**Crystals of space group P4/nmm: minimum direct gaps**

The following table contains calculated minimum direct gaps for 9 crystals of space group P4/nmm. The calculations used LDA as implemented in VASP 6.6.1. Before these calculations, the structures had been relaxed with rVV10. The mean atomic mass is determined by the formula and requires no calculation.

```
crystal  mean atomic mass (u)  minimum direct gap (eV)
SrSnBr4                    88                      2.6
BaSnBr4                    96                      2.6
MgGeO2                     32                      2.1
ZnGeO2                     43                      2.0
PbO                       112                      2.0
SnPbBr4                   108                      1.5
GePbO2                     78                      1.4
GeSnO2                     56                      0.8
CdSnBr4                    92                      0.5
```

Among the crystals listed, the minimum direct gap gives no clear indication of the mean atomic mass.